## Calculated surface energy and mean nearest-neighbour distance for films with (100) faces

Values of surface energy and mean nearest-neighbour distance were calculated for 12 films with (100) faces using PET-MAD-S 1.6 in UPET and are tabulated here.

```
crystal	crystal structure	film	surface energy (J/m²)	mean nearest-neighbour distance (Å)
Zr2Ti2NbN5(100)	C2/m	13.6 Å	2.777	2.10
InAlN2(100)	Pmn2_1	4.9 Å	1.794	1.89
Hf3C2N(100)	C2/m	6.8 Å	1.741	2.26
TiNiSi2(100)	Pmn2_1	7.6 Å	1.622	2.38
MgZnO2(100)	Pmn2_1	9.8 Å	1.346	1.92
TaNbTeC(100)	Imm2	8.0 Å	1.160	2.30
SrZnNF(100)	P4/nmm	3.7 Å	0.756	2.18
Na2Au3(100)	Immm	9.5 Å	0.657	2.82
Cd5SeS4(100)	Imm2	8.3 Å	0.419	2.50
TaNb3S8(100)	Cmmm	12.7 Å	0.372	2.38
CdHgS2(100)	Pna2_1	3.6 Å	0.266	2.46
PbClF(100)	P4/nmm	4.1 Å	0.259	2.48
```

Across the table, Na2Au3(100) is at the top end of the mean nearest-neighbour distance range with 2.82 Å, and InAlN2(100) is at the bottom end with 1.89 Å. In general, a higher surface energy goes with a smaller mean nearest-neighbour distance in this table. One exception is TiNiSi2(100) compared with SrZnNF(100). Its surface energy of 1.622 J/m² exceeds the 0.756 J/m² of SrZnNF(100), while its mean nearest-neighbour distance of 2.38 Å is larger than the 2.18 Å of SrZnNF(100). The comparison of Na2Au3(100) with CdHgS2(100) gives another exception. Although Na2Au3(100) has a higher surface energy (0.657 J/m² versus 0.266 J/m²), its mean nearest-neighbour distance is larger: 2.82 Å against 2.46 Å for CdHgS2(100).